The table covers 11 point defects in crystals that contain oxygen. Each row gives the maximum gap near the Fermi level, change in volume per atom and distance to the site's neighbours as calculated with HSE06 in the unnamed code.

| crystal | crystal structure | defect | max. gap near the Fermi level (eV) | change in volume (%) | mean distance to neighbours (Å) |
|---|---|---|---|---|---|
| BaZrO3 | cubic perovskite | 16.7% P | 1.409 | 11.67 | 2.6124 |
| Sr2Ca2BiSbO | I4mm | As-doped, cell of 35 atoms | 1.410 | -1.54 | 3.2928 |
| Al4CO4 | Cmc2_1 | 6.25% Pb | 1.763 | 2.61 | 2.2591 |
| Sr2SnO4 | Cmce | Bi-doped, cell of 28 atoms | 2.026 | 4.01 | 2.1927 |
| Ta2O5 | Cmmm | 3.33% Se | 2.485 | 0.33 | 2.5663 |
| SrSnO3 | Imma | 4.17% S | 2.959 | 3.20 | 2.3663 |
| MgO | rock salt | Pd-doped, cell of 54 atoms | 3.284 | 1.10 | 2.1993 |
| PbTiO3 | P4mm | 25% V | 3.318 | 0.84 | 1.9027 |
| ZnWO4 | P2/c | Mo-doped, cell of 24 atoms | 4.209 | -0.09 | 1.9356 |
| Ba3SiO5 | I4/mcm | Ge-doped, cell of 72 atoms | 5.025 | 0.50 | 1.7518 |
| BaMg2P2O8 | R-3 | 25% As | 6.683 | 2.14 | 1.6830 |

Of all entries, As-doped Sr2Ca2BiSbO has the largest distance to the site's neighbours (3.2928 Å), while the distance to the site's neighbours of BaMg2P2O8 with 25% As is smallest (1.6830 Å). The distance to the site's neighbours and the maximum gap near the Fermi level tend to move in opposite directions in this table. Ta2O5 with 3.33% Se and Al4CO4 with 6.25% Pb go against this: the distance to the site's neighbours of Ta2O5 with 3.33% Se is larger (2.5663 Å against 2.2591 Å), yet its maximum gap near the Fermi level is larger (2.485 eV against 1.763 eV).